In this exercise we look at 8 crystals that contain silicon. For each one, the mean nearest-neighbour distance and density were calculated with PBE, using VASP.

| crystal | structure | mean nearest-neighbour distance (Å) | density (g/cm³) |
|---|---|---|---|
| Si9GeC2 | P3m1 | 2.159 | 2.76 |
| Mg4SiSn | P4/mmm | 2.822 | 2.84 |
| SiGeN2O | Cm | 1.721 | 3.67 |
| GaSi | I-4m2 | 2.611 | 4.71 |
| Ni5Pd3Si8 | Cm | 2.335 | 6.51 |
| Co3PtSi4 | Pm | 2.297 | 7.96 |
| LaInPtSi2 | Pmm2 | 2.662 | 8.14 |
| Cu6SiSn | Pmm2 | 2.569 | 8.17 |

If we sort the crystals by mean nearest-neighbour distance, the density values come out in no recognisable order. The density ranges from 2.76 g/cm³ for Si9GeC2 up to 8.17 g/cm³ for Cu6SiSn. Look at GaSi next to Cu6SiSn: a mean nearest-neighbour distance of 2.611 Å against 2.569 Å is hardly a difference, but a density of 4.71 g/cm³ against 8.17 g/cm³ clearly is.

As a rule, PBE slightly overestimates volumes and therefore slightly underestimates densities.